**Calculated band gap, electron affinity and ionisation energy of films that contain iodine**

The table below listed the band gap, electron affinity and ionisation energy of 6 films that contain iodine, all calculated with LDA in Quantum ESPRESSO. All crystal structures had been relaxed beforehand with PBE.

```
crystal	crystal structure	film	band gap (eV)	electron affinity (eV)	ionisation energy (eV)
CsI(110)	–	11 Å, Cs at the surface	3.27	2.100	5.37
Cs2IF(11-20)	R-3m	9.6 Å	3.25	2.116	5.37
CsRbI2(110)	–	11 Å, Rb at the surface	3.13	2.366	5.50
CsKI2(110)	–	11 Å, K at the surface	3.08	2.527	5.61
CsTlI2(110)	–	11 Å, Tl at the surface	2.65	3.380	6.03
Cu2HgI4(101)	I-42m	16.7 Å	0.71	4.812	5.53
```

At one end of the range stood CsI(110), with a band gap of 3.27 eV, the largest band gap in the table. At the other end stood Cu2HgI4(101), with 0.71 eV. The order by electron affinity was the exact reverse of the order by band gap, with no exception.